**Point defects in crystals that contain fluorine: maximum shift of a host atom, maximum atomic spin moment and gap between filled and empty levels**

The following table reports calculated maximum shift of a host atom, maximum atomic spin moment and gap between filled and empty levels for 9 point defects in crystals that contain fluorine. The calculations were made with r2SCAN, and VASP was used throughout.

```
crystal,crystal structure,defect,max. shift of a host atom (Å),max. spin moment of an atom (μB),gap between filled and empty levels (eV)
SrF2,fluorite,"H interstitial, cell of 25 atoms",0.017,0.4,3.926
BaClF,P4/nmm,"Ba vacancy, cell of 23 atoms",0.226,0.3,0.000
TlAgGeF6,F-43m,"Ge-on-Ag antisite, cell of 36 atoms",0.084,0.2,0.000
Cs2SiF6,Fm-3m,"F vacancy, cell of 35 atoms",0.042,0.2,2.121
CaZnF4,I4_1/a,"Zn vacancy, cell of 23 atoms",0.833,0.2,0.099
BaAlBO3F2,P-62c,"Ba vacancy, cell of 47 atoms",0.136,0.2,0.000
K2PO3F,Pnma,"K vacancy (8-fold site), cell of 27 atoms",0.181,0.1,0.000
NaBiF6,Fm-3m,"Na vacancy, cell of 31 atoms",0.009,0.1,0.000
K2GeF6,P-3m1,"K vacancy, cell of 26 atoms",0.143,0.1,0.000
```

Within this set of crystals, the gap between filled and empty levels shows no evident dependence on the maximum shift of a host atom. At the upper end of the range in maximum shift of a host atom stands the Zn vacancy in CaZnF4, with 0.833 Å. At the lower end stands the Na vacancy in NaBiF6, with 0.009 Å.